For 18 crystals that contain antimony, the minimum optical phonon frequency and shear modulus were calculated with PET-MAD-S 1.6, using UPET 0.3.1. The results are collected in the following table.

```
crystal       structure  min. optical phonon at Γ (cm⁻¹)  shear modulus (GPa)
Mg4Sb2O9          P-3c1                             95.5                92.78
GaIr2Sb           P-6m2                             77.3                56.99
Al2GaSb2N            Cm                             71.9                36.92
Al2GaSb2As        I-4m2                             63.9                32.24
Al2GaBSb4            Cm                             55.4                36.71
AlInSbAs            R3m                             49.9                24.96
Al6Sb3As2P           Pm                             49.9                33.15
Sn3Sb5             P4mm                             48.2                17.60
Na2SrCdSb2       Pmc2_1                             48.0                15.59
AlGa4Sb5           Imm2                             46.8                27.68
Ge4Sb2IBr            Cm                             44.2                17.05
GaIn4Sb3As2        Imm2                             40.6                24.67
Ga5Sb3P2            R3m                             37.7                34.82
In5Sb4As           Imm2                             37.5                21.19
In6SbAs5             Pm                             36.3                22.86
Al3Ga4Sb3As4        R3m                             30.8                34.25
CdSnBiSb            R3m                             29.4                13.01
In3AgSb2Te2       P-4m2                             26.6                14.79
```

Among the crystals of the table, Mg4Sb2O9 had the highest shear modulus, at 92.78 GPa, and CdSnBiSb the lowest, at 13.01 GPa. Crystals with a higher shear modulus tended to have a higher minimum optical phonon frequency as well. One exception was Al3Ga4Sb3As4: its shear modulus was higher than that of Sn3Sb5 (34.25 GPa against 17.60 GPa), yet its minimum optical phonon frequency, 30.8 cm⁻¹, was lower than the 48.2 cm⁻¹ of Sn3Sb5.